Tabulated ionisation energy and minimum direct gap for films that contain hafnium

Collected below are the ionisation energy and minimum direct gap of 6 films that contain hafnium, obtained from HSEsol calculations carried out with VASP 6.6.1. The structures used here are those obtained from a preceding relaxation with PBEsol.

```
crystal,crystal structure,film,ionisation energy (eV),minimum direct gap (eV)
HfTiSe4(010),Pc,19.4 Å,6.166,1.11
RbHfAgTe3(010),P2_1/m,4.2 Å,5.760,2.23
MgHfTiO5(001),C2/m,10.1 Å,6.804,3.56
HfGeO4(001),P2/c,9.9 Å,6.950,4.29
HfO2(010),Pca2_1,10.0 Å,8.231,5.11
HfTiO4(110),I4_1md,4.7 Å,9.003,5.50
```

Broadly speaking, ionisation energy and minimum direct gap move together: the crystals whose ionisation energy is higher mostly show a larger minimum direct gap. Counter to this trend, the ionisation energy of HfTiSe4(010) (6.166 eV) is higher than that of RbHfAgTe3(010) (5.760 eV), and yet the minimum direct gap of HfTiSe4(010) (1.11 eV) is smaller than that of RbHfAgTe3(010) (2.23 eV). The highest ionisation energy in the table, 9.003 eV, belongs to HfTiO4(110), whereas RbHfAgTe3(010) has the lowest, 5.760 eV.